### Densities of states near the Fermi level of crystals of space group P4/mmm

To get a feel for how such data can be read, we start from a table of 14 crystals of space group P4/mmm. Their densities of states near the Fermi level were calculated with r2SCAN in VASP. It is important to know that the atomic positions and cell shapes came from an earlier relaxation with PBEsol. The values of mean atomic mass are not outcomes of the calculations but follow from the formula of each crystal.

| crystal | DOS within 0.2 eV of the Fermi level (states/eV per atom) | mean atomic mass (u) |
|---|---|---|
| PtIrW6 | 0.783 | 186.29 |
| InTlSb2 | 0.423 | 140.68 |
| NiPt2Ru | 1.401 | 137.48 |
| Ti2Ta2NbRu5 | 0.559 | 105.59 |
| HfTa3C4 | 0.290 | 96.17 |
| Hf3TiN4 | 0.339 | 79.92 |
| TiTa3C4 | 0.308 | 79.85 |
| TiMoPb2O6 | 0.263 | 65.42 |
| AlFeBi2O6 | 0.269 | 59.68 |
| NbAl6W | 0.367 | 54.83 |
| K2ZrWS6 | 0.347 | 54.56 |
| Sc2ZnSi | 0.608 | 45.84 |
| Ti6AlGaC2 | 0.566 | 40.79 |
| Sc2AlRuO6 | 0.528 | 31.40 |

Knowing the mean atomic mass of a crystal in this table does not tell us much about its density of states near the Fermi level, since the two show no clear relation here. If we sort the table by density of states near the Fermi level, NiPt2Ru comes out on top with 1.401 states/eV per atom, and TiMoPb2O6 sits at the bottom with 0.263 states/eV per atom. If we separate the crystals that contain ruthenium from the others, we find a mean density of states near the Fermi level of 0.829 states/eV per atom for these 3 and 0.415 states/eV per atom for the remaining ones.